# Surface energy, work function and density of states near the Fermi level of films with (110) faces that contain copper

Calculations with PBEsol in VASP gave the surface energy, work function and density of states near the Fermi level of 10 films with (110) faces that contain copper. The table below shows the results.

\begin{tabular}{lrrrrr}
\hline
crystal & crystal structure & film & surface energy (J/m²) & work function (eV) & DOS within 0.2 eV of the Fermi level (states/eV per atom) \\
\hline
Zr2Cu(110) & C2/m & 6.0 Å & 1.8 & 3.454 & 1.0 \\
ScInCu2(110) & Heusler & 8.9 Å & 1.5 & 4.027 & 0.6 \\
MgCuBi(110) & half-Heusler & 6.7 Å & 0.7 & 4.192 & 0.3 \\
In6CuAg(110) & C2/m & 3.9 Å & 0.6 & 4.194 & 0.5 \\
Al2CuAg(110) & P4mm & 6.0 Å & 1.2 & 4.452 & 0.4 \\
Ga2Cu(110) & antifluorite & 10.2 Å & 1.1 & 4.511 & 0.3 \\
FeCu(110) & P4/mmm & 8.7 Å & 2.2 & 4.555 & 0.9 \\
TiCuRu2(110) & P4/mmm & 8.7 Å & 2.2 & 4.571 & 1.1 \\
In2CuAu3(110) & P4mm & 10.0 Å & 0.6 & 4.665 & 0.3 \\
Al2CuRu(110) & Cmme & 4.3 Å & 1.8 & 4.721 & 0.5 \\
\hline
\end{tabular}

Most crystals with a higher density of states near the Fermi level also show a higher surface energy. In6CuAg(110) and Ga2Cu(110) are an exception. In6CuAg(110) has the higher density of states near the Fermi level (0.5 states/eV per atom against 0.3 states/eV per atom). Yet its surface energy is lower, at 0.6 J/m² against 1.1 J/m².